The maximum gap near the Fermi level and defect formation energy of point defects in crystals that contain magnesium

Here we compare 14 point defects in crystals that contain magnesium by their maximum gap near the Fermi level and defect formation energy. The values are not measured but calculated, with PBE+D3(BJ) in VASP.

<table>
<tr><th>crystal</th><th>crystal structure</th><th>defect</th><th>max. gap near the Fermi level (eV)</th><th>defect formation energy (eV)</th></tr>
<tr><td>Mg3H4Se5</td><td>P-3m1</td><td>H interstitial, cell of 37 atoms</td><td>2.556</td><td>1.11</td></tr>
<tr><td>MgAl2SiO6</td><td>P-3m1</td><td>Mg-on-Al antisite, cell of 40 atoms</td><td>1.998</td><td>2.84</td></tr>
<tr><td>MgSn3O4</td><td>P2_1/m</td><td>Sn vacancy (site 3 of 3), cell of 31 atoms</td><td>0.539</td><td>2.02</td></tr>
<tr><td>MgHgI4</td><td>P2_1/m</td><td>I vacancy (site 3 of 4), cell of 23 atoms</td><td>1.010</td><td>2.38</td></tr>
<tr><td>MgZn2Sn3O6</td><td>Pm</td><td>Sn vacancy (site 3 of 3), cell of 23 atoms</td><td>0.613</td><td>1.94</td></tr>
<tr><td>Mg3H4O5</td><td>P-3m1</td><td>O vacancy (site 2 of 3), cell of 47 atoms</td><td>4.492</td><td>4.02</td></tr>
<tr><td>Mg3Cl5F</td><td>P3m1</td><td>F vacancy, cell of 35 atoms</td><td>3.319</td><td>6.34</td></tr>
<tr><td>MgBr2</td><td>CdI2 type</td><td>Li interstitial, −0.5% biaxial strain in the (0001) plane, cell of 28 atoms</td><td>4.351</td><td>1.31</td></tr>
<tr><td>MgSn2O3</td><td>P2_1/m</td><td>O vacancy (next to 4 Sn), cell of 23 atoms</td><td>0.626</td><td>3.83</td></tr>
<tr><td>MgPbO2</td><td>P4mm</td><td>Pb vacancy, cell of 31 atoms</td><td>0.765</td><td>2.74</td></tr>
<tr><td>MgZnCl4</td><td>P2/m</td><td>Mg-on-Zn antisite, cell of 24 atoms</td><td>4.565</td><td>-2.46</td></tr>
<tr><td>MgPbI4</td><td>P-3m1</td><td>Pb vacancy, cell of 23 atoms</td><td>2.529</td><td>3.12</td></tr>
<tr><td>MgCl2</td><td>R-3m</td><td>Mg interstitial, +2% biaxial strain in the (0001) plane, cell of 37 atoms</td><td>3.854</td><td>8.86</td></tr>
<tr><td>Mg2ZnO3</td><td>P-3m1</td><td>Mg-on-Zn antisite, cell of 24 atoms</td><td>3.315</td><td>-3.08</td></tr>
</table>

Ordering the crystals by maximum gap near the Fermi level does not bring any evident order to their defect formation energy. The O vacancy in Mg3H4O5 and the Mg-on-Zn antisite in MgZnCl4 have nearly the same maximum gap near the Fermi level (4.492 eV and 4.565 eV), but clearly different defect formation energy (4.02 eV and -2.46 eV).